Density of states near the Fermi level and distance to the site's neighbours of point defects in crystals that contain nickel

Calculations with r2SCAN, run in the unnamed code, supply the density of states near the Fermi level and distance to the site's neighbours of the 13 point defects in crystals that contain nickel in the table.

```
crystal     crystal structure                                           defect  DOS within 0.4 eV of the Fermi level (states/eV per atom)  mean distance to neighbours (Å)
Al2NiCu                P4/mmm                                         12.5% Ag                                                       0.23                            2.759
InNi                   P6/mmm                       Hg-doped, cell of 36 atoms                                                       0.51                            2.637
Ni2Ge                P6_3/mmc                       Co-doped, cell of 36 atoms                                                       0.57                            2.600
CoNiSi2                Pmn2_1  25% Sb, −1.5% biaxial strain in the (100) plane                                                       0.30                            2.570
Zn3Ni3Ge2                Pmm2                                         12.5% Si                                                       0.40                            2.569
NiMoP2               P6_3/mmc                        W-doped, cell of 32 atoms                                                       0.30                            2.542
Co3Ni2Si10               C2/m                       Au-doped, cell of 30 atoms                                                       0.18                            2.504
NiSi                    P2_13                       Pt-doped, cell of 32 atoms                                                       0.34                            2.500
CoNi2Si6                 Immm                       Cu-doped, cell of 36 atoms                                                       0.19                            2.438
NiSi2                fluorite                       Ga-doped, cell of 24 atoms                                                       0.22                            2.383
ZrNi2Si2               I4/mmm                       Cu-doped, cell of 25 atoms                                                       0.52                            2.303
Ni3S4                   Fd-3m                       Cu-doped, cell of 28 atoms                                                       0.58                            2.238
Al2NiO4                spinel                       Sb-doped, cell of 28 atoms                                                       0.17                            2.095
```

Cu-doped Ni3S4 has the highest density of states near the Fermi level in the table, 0.58 states/eV per atom, and Sb-doped Al2NiO4 the lowest, 0.17 states/eV per atom. Across the table, the distance to the site's neighbours and the density of states near the Fermi level appear unrelated. Averaged over the 3 crystals that contain cobalt, the density of states near the Fermi level comes to 0.22 states/eV per atom, compared with 0.38 states/eV per atom for the rest.